## Point defects in crystals that contain oxygen: maximum atomic spin moment and gap between filled and empty levels

Listed here are maximum atomic spin moment and gap between filled and empty levels for 11 point defects in crystals that contain oxygen. They were obtained from calculations with VASP 6.6.1 at the r2SCAN level.

| crystal | crystal structure | defect | max. spin moment of an atom (μB) | gap between filled and empty levels (eV) |
|---|---|---|---|---|
| Ba4Zr3O10 | I4/mmm | Na-doped, cell of 34 atoms | 0.094 | 0.00 |
| ZnAlGaO4 | Imma | Li-doped, cell of 28 atoms | 0.120 | 0.00 |
| NbInO4 | P2/c | Sn-doped, cell of 24 atoms | 0.230 | 0.00 |
| TiO2 | rutile | 12.5% Br | 0.390 | 0.00 |
| GeO2 | P3_121 | Zn-doped, cell of 27 atoms | 0.446 | 0.46 |
| Tl2O | – | 25% N, sheet | 0.494 | 0.07 |
| HfSiN2O | P2_1 | In-doped, cell of 30 atoms | 0.512 | 0.55 |
| Mg2ZrO4 | I-42d | 12.5% N | 0.557 | 1.54 |
| ZnMoO4 | P2/c | Cu-doped, cell of 24 atoms | 0.687 | 0.56 |
| MgCuO3 | R-3 | Mg vacancy, cell of 39 atoms | 0.778 | 0.00 |
| LaAlO3 | R-3c | Cu-doped, cell of 70 atoms | 0.991 | 1.47 |

Crystals with a larger maximum atomic spin moment tend to have a larger gap between filled and empty levels as well, though not in every case. A counterexample is the Mg vacancy in MgCuO3 against Zn-doped GeO2: its maximum atomic spin moment is larger (0.778 μB against 0.446 μB), but its gap between filled and empty levels of 0.00 eV is smaller than the 0.46 eV of Zn-doped GeO2.